The table below lists the Young's modulus and Poisson's ratio of 9 crystals of four elements, which we calculate with PBE in VASP.

| crystal | structure | Young's modulus (GPa) | Poisson's ratio |
|---|---|---|---|
| Cs2SnH6O6 | R-3 | 13 | 0.3878 |
| KLi2AgF4 | I-4 | 33 | 0.3507 |
| Cd4TeSe2S | Cm | 39 | 0.3500 |
| Zn3CdSe2S2 | Pm | 65 | 0.3132 |
| ZrTiPb2O6 | Cm | 77 | 0.3731 |
| Sr6BiAsN2 | Fm-3m | 89 | 0.1735 |
| ScGaAu2O4 | P-3m1 | 126 | 0.3496 |
| Sr2ZrPbO6 | P4/mmm | 182 | 0.2704 |
| YSc2AlN4 | C2/m | 304 | 0.2255 |

As a rule, where the Poisson's ratio is higher, the Young's modulus is lower. Compare ZrTiPb2O6 with Cd4TeSe2S: ZrTiPb2O6 has the higher Poisson's ratio, 0.3731 against 0.3500, while its Young's modulus of 77 GPa is higher than the 39 GPa of Cd4TeSe2S.

The tendency also fails for Sr2ZrPbO6 and Sr6BiAsN2. Sr2ZrPbO6 reaches a higher Poisson's ratio than Sr6BiAsN2, 0.2704 against 0.1735, and still ends up with a higher Young's modulus: 182 GPa compared with 89 GPa. Of all crystals in the table, Cs2SnH6O6 has the highest Poisson's ratio (0.3878) and Sr6BiAsN2 the lowest (0.1735). A mean Poisson's ratio of 0.3452 holds for the 4 crystals that contain oxygen, against 0.2826 for the remaining ones.